Values of mean nearest-neighbour distance and density for 9 crystals of space group Cmm2 are given below. They were calculated with MACE 0.3.16 at the MACE-MPA-0 level. The atomic mass column is taken from the formula. It was not calculated.

| crystal | mean atomic mass (u) | mean nearest-neighbour distance (Å) | density (g/cm³) |
|---|---|---|---|
| Hf2NbMoC4 | 74 | 2.25 | 10.24 |
| NbCu3Se2S2 | 63 | 2.37 | 4.68 |
| Ba3HfTi2O9 | 55 | 2.13 | 6.60 |
| Si5Sn2C | 49 | 2.20 | 3.90 |
| HfTi2TaO8 | 49 | 1.98 | 6.95 |
| HfSiGeSnO8 | 44 | 1.87 | 6.85 |
| SiGeSn2O8 | 39 | 1.89 | 6.07 |
| Zr2SiGeO8 | 34 | 1.89 | 5.19 |
| Ti2NbVO8 | 31 | 1.93 | 4.53 |

For NbCu3Se2S2 the mean nearest-neighbour distance is 2.37 Å, the largest value here. For HfSiGeSnO8 it is 1.87 Å, the smallest value. In most cases, the crystal with the higher mean atomic mass also has the larger mean nearest-neighbour distance. An exception: HfSiGeSnO8 has a higher mean atomic mass than Ti2NbVO8 (44 u against 31 u), yet its mean nearest-neighbour distance of 1.87 Å is smaller than the 1.93 Å of Ti2NbVO8.

Calculations of this kind do not show whether all of these crystals can be made. Some exist only on paper.